This section turns to 7 films that contain tin, whose ionisation energy, electron affinity and band gap were computed with PBE+D3 as implemented in VASP 6.6.1 and are listed in the table that follows. The geometries were not relaxed anew here, but taken from an earlier relaxation with PBE.

| crystal | crystal structure | film | ionisation energy (eV) | electron affinity (eV) | band gap (eV) |
|---|---|---|---|---|---|
| SiGeSn2(001) | C2/m | 15.0 Å, H-capped | 4.4 | 4.19 | 0.228 |
| Si3SnC4(11-20) | P3m1 | 8.1 Å | 4.9 | 4.66 | 0.286 |
| Cs2SnI6(111) | Fm-3m | 20.9 Å | 5.7 | 5.30 | 0.401 |
| Sn3N4(0001) | P6_3/m | 6.9 Å | 5.8 | 5.55 | 0.249 |
| Cd2SnO4(010) | Pbam | 10.1 Å | 5.9 | 5.23 | 0.660 |
| Mg2SnO4(100) | Pbam | 10.4 Å | 6.5 | 4.81 | 1.719 |
| GeSnO4(001) | P2_1/c | 10.3 Å | 7.2 | 6.13 | 1.069 |

As a rough tendency, rather than a strict rule, the ionisation energy is higher for those crystals whose band gap is larger. The comparison between Si3SnC4(11-20) and Sn3N4(0001) does not fit this picture. The band gap of Si3SnC4(11-20) is 0.286 eV, larger than the 0.249 eV of Sn3N4(0001), but the ionisation energy of Si3SnC4(11-20) is lower, at 4.9 eV compared with 5.8 eV. Of all the crystals listed, Mg2SnO4(100) shows the largest band gap (1.719 eV), while the smallest band gap belongs to SiGeSn2(001) (0.228 eV). The 3 crystals that contain oxygen have a mean band gap of 1.149 eV, while the remaining ones have a mean of 0.291 eV.